# Work function, surface energy and density of states near the Fermi level of films that contain gold

The table lists the work function, surface energy and density of states near the Fermi level of 11 films that contain gold. All values were calculated with PBEsol in SIESTA 5.4.2.

```
crystal          crystal structure    film  work function (eV)  surface energy (J/m²)  DOS within 0.2 eV of the Fermi level (states/eV per atom)
La2Al6AuPt(010)                 Cm   8.7 Å               3.745                  1.523                                                        0.7
AuSn2Sb2(001)                 C2/c   6.5 Å               4.325                  0.530                                                        0.3
Nb3Au2(001)                 I4/mmm  22.7 Å               4.378                  1.994                                                        0.8
Mn2CoAu(110)                P4/mmm   6.3 Å               4.519                  2.116                                                        0.7
CuAu5Sn6(100)                 C2/m  19.8 Å               4.561                  0.927                                                        0.4
ScAuGe(10-10)               P6_3mc   7.5 Å               4.575                  1.769                                                        0.6
CoAuSi2(100)                Pmn2_1   5.2 Å               4.587                  1.745                                                        0.5
TlAuP2(11-20)                  R3m   6.1 Å               4.723                  0.318                                                        0.4
Fe2CoAu(110)                  Pmmm   6.4 Å               4.867                  2.155                                                        1.2
MnAu4(110)                    I4/m   9.1 Å               4.929                  1.707                                                        0.4
AuPt(10-10)                   R-3m   4.1 Å               5.720                  1.875                                                        0.9
```

Of all entries, the surface energy of Fe2CoAu(110) is highest (2.155 J/m²). That of TlAuP2(11-20) is lowest (0.318 J/m²). In most cases, a higher density of states near the Fermi level goes with a higher surface energy. Exceptions may occur. La2Al6AuPt(010) is an exception. Its density of states near the Fermi level is higher than that of CoAuSi2(100) (0.7 states/eV per atom against 0.5 states/eV per atom). Yet its surface energy, 1.523 J/m², is lower than that of CoAuSi2(100), 1.745 J/m². Of these crystals, 3 contain cobalt. Their mean surface energy is 2.005 J/m². For the others, it is 1.330 J/m².